# Band gap and maximum atomic spin moment for a set of crystals that contain fluorine

The band gap and maximum atomic spin moment listed here for 9 crystals that contain fluorine are calculated values. We obtained them with LAK in VASP. Before these calculations, all structures had been relaxed with PBEsol. No calculation went into the mean atomic mass. It is derived from the formula of each crystal.

```
crystal	structure	mean atomic mass (u)	band gap (eV)	max. spin moment of an atom (μB)
MgNiF4	Cmmm	26.50	3.6	1.8
BaNiF4	Cmc2_1	45.34	3.1	1.8
MnInF3	R3m	45.35	2.4	4.6
CrInF5	Immm	37.40	0.7	3.7
CrGaF5	Immm	30.96	0.5	3.7
FeF2	P4_2/mnm	31.28	0.0	3.7
K2MnAuF6	Fm-3m	44.41	0.0	4.0
CuF2	P4_2/mnm	33.85	0.0	0.8
Fe2NF	R-3m	36.17	0.0	3.2
```

Within this set, there is no clear link between band gap and maximum atomic spin moment.